### Crystals that contain oxygen: density and net spin moment per atom

I ran PBE calculations in VASP for 10 crystals that contain oxygen, and the table collects the resulting density and net spin moment per atom.

| crystal | density (g/cm³) | net moment per atom (μB) |
|---|---|---|
| CaFeSO (Cmcm) | 3.689 | 1.0 |
| Y2MnFeO6 (Fm-3m) | 5.762 | 0.7 |
| LaNdCuO4 (I4mm) | 6.997 | 0.4 |
| HfTiV2O8 (Pm) | 3.662 | 0.2 |
| ZrTi2RuO8 (Immm) | 5.082 | 0.2 |
| VWO5 (Cc) | 6.561 | 0.1 |
| Mn3IrO (P-4m2) | 10.099 | 0.1 |
| CaTi4O8 (R-3m) | 3.453 | 0.1 |
| CaV4CuO12 (P-1) | 3.303 | 0.1 |
| FeSbO4 (I-4m2) | 5.226 | 0.0 |

I looked for a link between the net spin moment per atom and the density in these crystals and did not find a clear one. If I sort the table by net spin moment per atom, CaFeSO comes out on top at 1.0 μB and FeSbO4 at the bottom at 0.0 μB.